### Minimum direct gaps of crystals of three elements

Here you will find calculated values of the minimum direct gaps for 10 crystals of three elements. The calculations were done with PW91 in Elk. All crystal structures in this set come from an earlier relaxation with PBEsol. The column with the mean atomic mass is derived from the formula of each crystal rather than calculated.

\begin{tabular}{lrrr}
\hline
crystal & structure & minimum direct gap (eV) & mean atomic mass (u) \\
\hline
ZrHfO4 & P-4m2 & 4.383 & 55.62 \\
KNbO3 & P4mm & 2.475 & 36.00 \\
Ag2ClF & P4/mmm & 2.316 & 67.55 \\
AlInP2 & P3m1 & 1.607 & 50.94 \\
Bi2SeO2 & I4/mmm & 1.506 & 105.79 \\
ZnGeN2 & R-3m & 1.083 & 41.51 \\
SrZn2P2 & P-3m1 & 0.942 & 56.07 \\
ZnSiN2 & R3m & 0.752 & 30.37 \\
ScAlN2 & P4/mmm & 0.708 & 24.99 \\
CaCd2As2 & P-3m1 & 0.326 & 82.95 \\
\hline
\end{tabular}

ZrHfO4 has the largest minimum direct gap in this set, 4.383 eV, while CaCd2As2 has the smallest, 0.326 eV. In this table, the minimum direct gap and the mean atomic mass show no clear relation to each other.